Notes on crystals of space group Pnma: lattice parameter b, band gap and mean nearest-neighbour distance

Below are 7 crystals of space group Pnma. For each, the lattice parameter b, band gap and mean nearest-neighbour distance were calculated with revTPSS, using VASP 6.6.1.

```
crystal   b (Å)  band gap (eV)  mean nearest-neighbour distance (Å)
SiO2     3.5508           5.67                                1.659
PtSi     3.5900           0.00                                2.429
TiSi     3.6232           0.00                                2.467
GeS      3.6616           0.65                                2.433
ZrTe     3.7291           0.00                                2.869
TiO2     3.7734           3.08                                1.851
ZrO2     4.0358           4.39                                2.006
```

Of the crystals listed, 3 contain oxygen. Their mean band gap is 4.38 eV. The mean for the remainder is 0.16 eV. Crystals with a larger band gap tend to have a smaller mean nearest-neighbour distance. The rule is not strict. GeS is an exception. Its band gap is larger than that of PtSi (0.65 eV against 0.00 eV). Yet its mean nearest-neighbour distance, 2.433 Å, is larger than that of PtSi, 2.429 Å.